### Calculated minimum optical phonon frequency and static permittivity of crystals that contain titanium

In the following table I have gathered the minimum optical phonon frequency and static permittivity of 7 crystals that contain titanium, which were obtained from PBEsol calculations carried out in VASP.

```
crystal                min. optical phonon at Γ (cm⁻¹)  static relative permittivity
Cs2TiAg2S4 (P4_2/mcm)                            30.18                          8.55
TiCoSb (half-Heusler)                           238.31                         30.54
Ti3GeO8 (C222)                                  121.05                         28.43
TiGeO4 (P-4m2)                                  135.43                         33.53
TiSiC2 (R3m)                                    164.73                         20.01
TiSi2SnO8 (I-4m2)                               138.69                         16.40
TiZnO3 (R3c)                                    123.01                         36.87
```

The two ends of the range of static permittivity are TiZnO3, with the highest static permittivity of 36.87, and Cs2TiAg2S4, with the lowest static permittivity of 8.55. For these crystals, the minimum optical phonon frequency and the static permittivity vary without any clear connection to each other. The 4 crystals that contain oxygen have a mean static permittivity of 28.81, compared with 19.70 for the rest.